Computed values of ionisation energy and surface energy for films that contain oxygen

For 10 films that contain oxygen, the ionisation energy and surface energy were calculated with HSE06, using the unnamed code, and are given below.

```
crystal	crystal structure	film	ionisation energy (eV)	surface energy (J/m²)
ZrO2(110)	P2_1/c	7.3 Å	7.04	1.29
NiWO4(010)	P2/c	16.9 Å	9.11	0.92
HfGeO4(101)	I4_1/a	13.2 Å	7.25	1.63
LaBiO4(001)	C2/c	4.1 Å	6.77	0.64
SiO2(100)	rutile	8.4 Å	9.97	1.19
CaWO4(101)	I4_1/a	9.5 Å	7.22	0.56
Zn2GaNO2(100)	Cmc2_1	14.4 Å	6.28	0.82
SrCoGe2O6(001)	C2/c	5.3 Å	6.74	0.99
TiO2(101)	I4_1/amd	7.0 Å	8.70	0.51
Ag2SeO4(001)	Fddd	9.4 Å	7.49	0.29
```

The calculated surface energy was highest for HfGeO4(101) (1.63 J/m²) and lowest for Ag2SeO4(001) (0.29 J/m²). Sorting the crystals by surface energy did not bring the ionisation energies into any clear order.